The table below lists the minimum direct gap, electron affinity and ionisation energy of 10 films with (110) faces, all calculated with LDA in PySCF 2.15.1. Before these calculations, the structures had been relaxed with a different method, PBEsol.

| crystal | crystal structure | film | minimum direct gap (eV) | electron affinity (eV) | ionisation energy (eV) |
|---|---|---|---|---|---|
| CsCl(110) | CsCl type | 8.6 Å | 4.2 | 1.3 | 5.480 |
| CsI(110) | rock salt | 13.5 Å | 3.3 | 2.0 | 5.307 |
| AgGaS2(110) | I-42d | 4.0 Å | 2.7 | 4.0 | 6.410 |
| GaP(110) | zinc blende | 11.5 Å | 1.7 | 4.4 | 5.428 |
| SnSe(110) | rock salt | 4.2 Å | 1.3 | 4.0 | 5.018 |
| CdSe(110) | zinc blende | 10.8 Å | 1.1 | 4.6 | 5.751 |
| InAs(110) | zinc blende | 6.4 Å | 0.8 | 4.7 | 5.013 |
| HgSe(110) | – | 9 Å, Se at the surface | 0.6 | 4.8 | 5.378 |
| Pb2TeS(110) | P4/mmm | 12.6 Å | 0.5 | 4.1 | 4.623 |
| PbTe(110) | rock salt | 11.4 Å | 0.4 | 4.5 | 4.729 |

If you sort by electron affinity, HgSe(110) comes out on top with 4.8 eV and CsCl(110) at the bottom with 1.3 eV. There is a general tendency for the electron affinity to be smaller when the minimum direct gap is larger, but it is a tendency, not a strict rule. Compare CdSe(110) with Pb2TeS(110). Although CdSe(110) has the larger minimum direct gap, 1.1 eV against 0.5 eV, its electron affinity of 4.6 eV is larger than that of Pb2TeS(110), 4.1 eV.